# Table of minimum direct gap and ionisation energy for films with (001) faces

Quantum ESPRESSO calculations with HSE06 gave the minimum direct gap and ionisation energy of the 14 films with (001) faces in the table. The calculations use structures relaxed previously with r2SCAN.

```
crystal,crystal structure,film,minimum direct gap (eV),ionisation energy (eV)
CdCl2(001),Pnnm,3.9 Å,4.7,8.815
CaMoO4(001),I4_1/a,5.7 Å,5.1,8.451
CaSO4(001),Cmcm,7.0 Å,7.7,8.357
SiO2(001),rutile,4.0 Å,4.2,8.075
TiO2(001),Pbcn,7.3 Å,3.6,7.696
CaCl2(001),Pnnm,10.3 Å,6.3,7.685
CsAgCl2(001),Cmcm,8.3 Å,4.1,6.413
NaHS(001),P2_1/m,11.6 Å,4.3,5.938
LiScO2(001),P4_12_12,6.6 Å,4.5,5.884
SrS(001),rock salt,17.9 Å,3.5,5.173
ZrTiO4(001),P2_1,15.3 Å,3.4,4.694
MgNb2S4(001),Pnnm,8.4 Å,0.6,4.597
La3SiI5(001),P-1,9.1 Å,1.0,4.285
BaO(001),rock salt,8.4 Å,3.0,3.837
```

In this table, a higher ionisation energy usually comes with a larger minimum direct gap. The tendency fails for TiO2(001) compared with LiScO2(001). Its ionisation energy is higher (7.696 eV against 5.884 eV), but its minimum direct gap is smaller (3.6 eV against 4.5 eV). The highest ionisation energy belongs to CdCl2(001), at 8.815 eV, and the lowest ionisation energy to BaO(001), at 3.837 eV. The 3 crystals that contain calcium have a mean ionisation energy of 8.164 eV, the others one of 5.946 eV.